In the table that follows, each of 10 films that contain nitrogen is listed with its band gap, electron affinity and ionisation energy, as calculated in Quantum ESPRESSO 7.5 with PBEsol.

| crystal | crystal structure | film | band gap (eV) | electron affinity (eV) | ionisation energy (eV) |
|---|---|---|---|---|---|
| BN(110) | zinc blende | 3.8 Å | 0.400 | 5.873 | 6.273 |
| TaNO(100) | P2_1/c | 9.8 Å | 1.609 | 5.242 | 6.851 |
| Mg2SiSnN4(100) | I-4 | 11.8 Å | 0.178 | 5.101 | 5.279 |
| ZnGeN2(11-20) | R3m | 9.6 Å | 0.343 | 5.032 | 5.375 |
| InN(11-20) | wurtzite | 5.3 Å | 0.408 | 4.879 | 5.287 |
| Ga3In3As5N(100) | – | 12 Å, N at the surface | 0.610 | 4.319 | 4.928 |
| AlGa3In2N6(10-10) | P31m | 14.8 Å | 1.238 | 4.246 | 5.484 |
| GaAlN2(11-20) | R3m | 7.8 Å | 1.914 | 3.758 | 5.672 |
| Si2N2O(010) | Cmc2_1 | 11.0 Å | 3.138 | 3.480 | 6.618 |
| MgSiN2(110) | I-42d | 14.7 Å | 2.764 | 2.603 | 5.367 |

As a rule, though not without exceptions, a larger band gap goes together with a smaller electron affinity in this table. TaNO(100) and InN(11-20) go against this tendency. TaNO(100) has the larger band gap (1.609 eV against 0.408 eV), yet its electron affinity is larger: 5.242 eV against 4.879 eV.